## Crystals with the Heusler structure compared by Fermi velocity and net spin moment per atom

Below are 9 crystals with the Heusler structure. The Fermi velocity and net spin moment per atom shown for them are PW91 results from SIESTA. Before these calculations, the crystal structures had been relaxed. The method for that was PBE. One column is different. The mean atomic mass comes from the formula, not from the calculations.

| crystal | mean Fermi velocity (×10⁵ m/s) | net moment per atom (μB) | mean atomic mass (u) |
|---|---|---|---|
| GaCoW2 | 3.435 | 0.29 | 124.1 |
| FePt2Ir | 2.923 | 0.81 | 159.6 |
| MnAlAu2 | 8.172 | 0.99 | 119.0 |
| MnNi2Sb | 4.223 | 1.02 | 73.5 |
| MnInNi2 | 4.731 | 1.08 | 71.8 |
| MnPd2Sb | 6.005 | 1.10 | 97.4 |
| TiMnCo2 | 3.133 | 1.25 | 55.2 |
| MnCo2Sb | 5.861 | 1.50 | 73.6 |
| GaFe2Co | 2.942 | 1.59 | 60.1 |

Put the net spin moment per atom next to the mean atomic mass. Where the net spin moment per atom is larger, the mean atomic mass is mostly lower. Compare MnPd2Sb with MnNi2Sb. The net spin moment per atom is 1.10 μB for MnPd2Sb and 1.02 μB for MnNi2Sb. The mean atomic mass is 97.4 u for MnPd2Sb and 73.5 u for MnNi2Sb. So here the trend breaks, since the mean atomic mass of MnPd2Sb is higher.